The lattice parameter c and lattice parameter b given here for 11 crystals of space group P2_12_12 came from PBE+U calculations run in VASP 6.6.1.

| crystal | c (Å) | b (Å) |
|---|---|---|
| Rb2NiAs2O7 | 6.14 | 8.553 |
| Rb2V2NiO7 | 5.95 | 8.788 |
| K2NiAs2O7 | 5.83 | 8.509 |
| K2Ti2MnO7 | 5.76 | 8.760 |
| K2NiP2O7 | 5.66 | 8.200 |
| Ba2NiGe2O7 | 5.58 | 8.576 |
| NiCu6O4 | 5.49 | 7.241 |
| NiGe2Pb2O7 | 5.45 | 8.509 |
| Ba2NiSi2O7 | 5.42 | 8.395 |
| K2VS2O7 | 5.40 | 8.976 |
| Sr2NiGe2O7 | 5.36 | 8.402 |

The lattice parameter b ranged from 7.241 Å for NiCu6O4 to 8.976 Å for K2VS2O7. Knowing the lattice parameter b of a crystal here gave no clear indication of its lattice parameter c.